Here you find 10 point defects in crystals that contain aluminium with their defect formation energy, gap between filled and empty levels, outward shift of the neighbours and maximum shift of a host atom, each calculated with PBEsol in VASP.

| crystal | crystal structure | defect | defect formation energy (eV) | gap between filled and empty levels (eV) | mean outward shift of neighbours (Å) | max. shift of a host atom (Å) |
|---|---|---|---|---|---|---|
| InAlSb2 | P3m1 | Al-on-In antisite, cell of 36 atoms | −0.1 | 0.5 | −0.1 | 0.12 |
| Al5GaSb6 | Pm | Ga-on-Sb antisite (site 3 of 6), cell of 24 atoms | 1.7 | 0.0 | −0.1 | 0.13 |
| Al2Ga3P5 | R3m | P-on-Ga antisite (site 2 of 3), cell of 30 atoms | 2.7 | 0.0 | 0.0 | 0.13 |
| LiAlO2 | R-3m | Al vacancy, cell of 27 atoms | 11.8 | 0.0 | 0.1 | 0.14 |
| Al3In3Sb5As | Pm | As-on-Sb antisite (site 4 of 5), cell of 24 atoms | −0.3 | 0.1 | −0.1 | 0.14 |
| AlInAs2 | Pmn2_1 | Al-on-In antisite, cell of 32 atoms | −0.5 | 0.7 | −0.1 | 0.15 |
| AlGaIn2P4 | R3m | Ga-on-In antisite (site 2 of 2), cell of 32 atoms | −0.4 | 0.8 | −0.1 | 0.15 |
| Al6GaInN8 | Pm | N vacancy (site 1 of 8), cell of 31 atoms | 4.5 | 0.0 | −0.1 | 0.35 |
| AlSb | wurtzite | Al vacancy, +0.8% biaxial strain in the (0001) plane, cell of 35 atoms | 2.5 | 0.0 | −0.3 | 0.36 |
| Al2In5N7 | C2 | Al vacancy, cell of 27 atoms | 9.5 | 0.3 | 0.3 | 0.39 |

You can see a tendency for the gap between filled and empty levels to be smaller where the defect formation energy is higher. The tendency breaks for the Al vacancy in Al2In5N7 and the Ga-on-Sb antisite in Al5GaSb6. With 9.5 eV against 1.7 eV, the defect formation energy of the Al vacancy in Al2In5N7 is higher, yet its gap between filled and empty levels (0.3 eV) is larger than that of the Ga-on-Sb antisite in Al5GaSb6 (0.0 eV). If you average the gap between filled and empty levels over the 6 crystals that contain indium, you get 0.4 eV. For the remaining crystals you get 0.0 eV. For the defect energies, we use neutral defects and exchange atoms with the pure elements.